Below are the surface energy and band gap of 14 films that contain fluorine, all calculated with PBEsol in GPAW.

| crystal | crystal structure | film | surface energy (J/m²) | band gap (eV) |
|---|---|---|---|---|
| AgF(001) | rock salt | 7.3 Å | 0.30 | 0.000 |
| PdF2(001) | rutile | 5.2 Å | 0.59 | 0.000 |
| AgHF2(11-20) | R-3m | 5.5 Å | 0.20 | 1.987 |
| Cs2HF(11-20) | R-3m | 4.3 Å | 0.18 | 2.497 |
| ScOF(010) | P2_1/c | 7.7 Å | 2.07 | 2.712 |
| SnF2(001) | P4_12_12 | 6.1 Å | 0.39 | 2.849 |
| PbClF(100) | P4/nmm | 4.1 Å | 0.21 | 3.711 |
| BaIF(100) | P4/nmm | 9.2 Å | 0.36 | 3.748 |
| CaCdF4(11-20) | R-3m | 5.7 Å | 0.64 | 3.830 |
| CsF(110) | rock salt | 6.3 Å | 0.30 | 4.074 |
| KNaF2(11-20) | R-3m | 7.0 Å | 0.43 | 4.903 |
| RbF(001) | rock salt | 8.4 Å | 0.16 | 4.983 |
| KAsF6(11-20) | R-3 | 7.4 Å | 0.06 | 5.312 |
| CaF2(010) | Pnma | 8.9 Å | 0.65 | 6.585 |

Looking at surface energy, ScOF(010) comes out highest at 2.07 J/m² and KAsF6(11-20) lowest at 0.06 J/m². I can't see any clear relation between the band gap and the surface energy in this table.